Listed below are the calculated Fermi velocity and density of states near the Fermi level of 6 crystals of two elements. The calculations were done with PBE in GPAW with local orbitals. We did not relax the structures again. They had already been relaxed with r2SCAN. No calculation is needed for the mean atomic mass, which follows from the formula.

| crystal | mean atomic mass (u) | mean Fermi velocity (×10⁵ m/s) | DOS within 0.2 eV of the Fermi level (states/eV per atom) |
|---|---|---|---|
| GaSi (rock salt) | 48.90 | 13.7 | 0.42 |
| GaSi (I-4m2) | 48.90 | 11.6 | 0.42 |
| GeC (WC type) | 42.32 | 10.3 | 0.37 |
| GaSi (wurtzite) | 48.90 | 8.7 | 0.40 |
| AlSb (NiAs type) | 74.37 | 8.6 | 0.36 |
| AlSb (Cmcm) | 74.37 | 7.3 | 0.42 |

Looking down the table, one sees that the Fermi velocity mostly runs opposite to the mean atomic mass: crystals with a higher mean atomic mass usually have a lower Fermi velocity. GaSi (rock salt) is an exception to this trend: its mean atomic mass is higher than that of GeC (48.90 u against 42.32 u), yet its Fermi velocity is higher (13.7 ×10⁵ m/s against 10.3 ×10⁵ m/s). The 3 crystals that contain silicon have a mean Fermi velocity of 11.3 ×10⁵ m/s, compared with 8.7 ×10⁵ m/s for the remaining crystals.